Crystals of space group P4mm and their calculated elastic constant C33, volume per atom and elastic constant C12

The table lists the elastic constant C33, volume per atom and elastic constant C12 of 12 crystals of space group P4mm, calculated with MACE-MPA-0 in MACE 0.3.16.

```
crystal      C33 (GPa)  volume per atom (Å³)  C12 (GPa)
NaTi2BiO6        34.17                 13.56         22
MnCu3Sb2        116.18                 17.00         38
InCu9SnSb       142.64                 14.54         88
Co2Ni2PdPt3     265.49                 13.44        115
NbAlCoCu        285.98                 13.41        115
TiGaNiCu        181.34                 13.49        121
ScCoBC          350.14                 10.65        122
Al2NiCu         255.85                 12.97        126
HfTaNbRu3       210.24                 16.43        128
Hf3CrC2N2       488.60                 11.47        143
FeCo3Ni3Pt      286.55                 11.79        150
Nb5Co11         273.56                 12.81        178
```

The volume per atom of MnCu3Sb2, 17.00 Å³, is the largest volume per atom in the set. At the other end lies ScCoBC, with 10.65 Å³. In most cases, the elastic constant C33 is lower where the volume per atom is larger. HfTaNbRu3 and NaTi2BiO6 run counter to this trend. The volume per atom is 16.43 Å³ for HfTaNbRu3 and 13.56 Å³ for NaTi2BiO6, whereas the elastic constant C33 is 210.24 GPa and 34.17 GPa, so that the elastic constant C33 of HfTaNbRu3 is higher despite its larger volume per atom. Although the volume per atom of NaTi2BiO6 (13.56 Å³) is close to that of NbAlCoCu (13.41 Å³), the elastic constant C33 is 34.17 GPa for NaTi2BiO6 and 285.98 GPa for NbAlCoCu.

Calculations of this kind do not establish whether all of these crystals can be made, and some of them exist only on paper.